Single layers: calculated energy above the bulk and effective hole mass

This table gives the energy above the bulk and effective hole mass of 8 single layers. Every value was computed with PBE+D3(BJ) using Quantum ESPRESSO.

<table>
<tr><th>crystal</th><th>energy above the bulk (J/m²)</th><th>hole mass (mₑ)</th></tr>
<tr><td>Hg2GeO4</td><td>0.825</td><td>7.0</td></tr>
<tr><td>SrH4O3</td><td>0.612</td><td>1.2</td></tr>
<tr><td>Bi2Sb4Te3Se6</td><td>0.413</td><td>1.0</td></tr>
<tr><td>Ge2CO2</td><td>0.368</td><td>0.7</td></tr>
<tr><td>HgPbTe2</td><td>0.360</td><td>0.1</td></tr>
<tr><td>Sn5Se7S3</td><td>0.356</td><td>0.3</td></tr>
<tr><td>GaInTeSe</td><td>0.331</td><td>0.2</td></tr>
<tr><td>Cd2SbPS6</td><td>0.322</td><td>0.6</td></tr>
</table>

Hg2GeO4 has the highest energy above the bulk in the table, at 0.825 J/m², and Cd2SbPS6 the lowest, at 0.322 J/m². As a rule, though not always, the entries with a larger effective hole mass also show a higher energy above the bulk. Consider Cd2SbPS6 and HgPbTe2. Although the effective hole mass of Cd2SbPS6 is larger (0.6 mₑ against 0.1 mₑ), its energy above the bulk is lower: 0.322 J/m² against 0.360 J/m².